Listed here are 9 crystals of space group R-3m that contain germanium together with their Fermi velocity, lattice parameter a and density of states near the Fermi level, each obtained from an r2SCAN calculation in the unnamed code.

```
crystal  mean Fermi velocity (×10⁵ m/s)  a (Å)  DOS within 0.2 eV of the Fermi level (states/eV per atom)
Sc2GeSe                            5.57  3.874                                                      0.160
ZrTiGe2                            4.33  3.795                                                      0.224
Sc2GeS                             5.16  3.780                                                      0.225
MoGeO2                             6.54  2.802                                                      0.327
ZrTaGe2                            4.73  3.776                                                      0.503
W2GeC                              4.63  3.109                                                      0.543
TiTaGe2                            4.25  3.668                                                      0.566
ZrMoGe2                            3.22  3.724                                                      0.588
TiGe                               3.91  2.948                                                      0.837
```

- On the whole, the density of states near the Fermi level runs against the Fermi velocity. Where the Fermi velocity is higher, the density of states near the Fermi level is usually lower.
- Not every pair follows it, however. For MoGeO2 the Fermi velocity is 6.54 ×10⁵ m/s and for ZrTiGe2 it is 4.33 ×10⁵ m/s, so MoGeO2 has the higher Fermi velocity, but its density of states near the Fermi level of 0.327 states/eV per atom is higher than the 0.224 states/eV per atom found for ZrTiGe2.
- Although ZrTiGe2 and TiTaGe2 are almost equal in Fermi velocity (4.33 ×10⁵ m/s and 4.25 ×10⁵ m/s), they differ markedly in density of states near the Fermi level (0.224 states/eV per atom and 0.566 states/eV per atom).